**On the band gap and linear thermal expansion coefficient at 300 K of crystals that contain arsenic**

The table below lists the band gap and linear thermal expansion coefficient at 300 K of 14 crystals that contain arsenic, as they were calculated with r2SCAN in VASP 6.6.1.

| crystal | structure | band gap (eV) | linear thermal expansion at 300 K (×10⁻⁶/K) |
|---|---|---|---|
| CdSiAsP | I2_12_12_1 | 1.50 | 5.19 |
| Al3As2N | Cmc2_1 | 1.98 | 3.97 |
| In4SbAs2P | P-42m | 0.00 | 5.00 |
| InAs | NiAs type | 0.00 | 19.27 |
| In3AsP2 | Imm2 | 0.68 | 4.95 |
| Al3AsP2 | Imm2 | 1.80 | 3.64 |
| AlIn4As5 | I-4m2 | 0.48 | 4.53 |
| Al4SbAs2P | P-42m | 0.95 | 4.02 |
| Cu3AsSe4 | P-43m | 0.00 | 10.16 |
| InAs | rock salt | 0.00 | 19.58 |
| AlAs | wurtzite | 2.11 | 4.15 |
| AlAs | zinc blende | 1.80 | 4.31 |
| Al6As5N | P31m | 1.28 | 4.31 |
| GaAs | zinc blende | 0.94 | 6.28 |

Crystals with a larger band gap tended to have a smaller linear thermal expansion coefficient at 300 K. This did not hold for CdSiAsP and AlIn4As5. The band gap of CdSiAsP was larger (1.50 eV against 0.48 eV), while its linear thermal expansion coefficient at 300 K was larger (5.19 ×10⁻⁶/K against 4.53 ×10⁻⁶/K). A further exception was AlAs (wurtzite). Its band gap (2.11 eV) was larger than that of Al3AsP2 (1.80 eV), yet its linear thermal expansion coefficient at 300 K (4.15 ×10⁻⁶/K) was larger than the 3.64 ×10⁻⁶/K found for Al3AsP2. The values of the linear thermal expansion coefficient at 300 K spanned the range between Al3AsP2, with 3.64 ×10⁻⁶/K, and InAs (rock salt), with 19.58 ×10⁻⁶/K.